The table lists the band gap, mean nearest-neighbour distance and formation energy of 10 crystals of space group I4/m, calculated with r2SCAN in VASP 6.6.1.

| crystal | band gap (eV) | mean nearest-neighbour distance (Å) | formation energy (eV/atom) |
|---|---|---|---|
| Rb2KScF6 | 7.54 | 2.2468 | -3.5813 |
| SrTiO3 | 3.35 | 1.9431 | -3.3238 |
| TiSnPb2O6 | 2.81 | 2.1152 | -2.0846 |
| Sr2CuTeO6 | 0.80 | 2.0722 | -2.0804 |
| TiRuPb2O6 | 0.00 | 2.1104 | -1.8751 |
| NiWPb2O6 | 2.25 | 2.0837 | -1.7278 |
| Ti5Se4 | 0.00 | 2.6029 | -1.1800 |
| Cd4HgO5 | 0.00 | 2.3363 | -1.0559 |
| YIn4N5 | 0.93 | 2.2886 | -0.3754 |
| AlNi4 | 0.00 | 2.4407 | -0.2928 |

The band gap and the formation energy tend to move in opposite directions: where the band gap is larger, the formation energy is usually lower. An exception appears with YIn4N5, whose band gap of 0.93 eV exceeds that of TiRuPb2O6 (0.00 eV). Its formation energy, -0.3754 eV/atom, is nevertheless higher than that of TiRuPb2O6, -1.8751 eV/atom.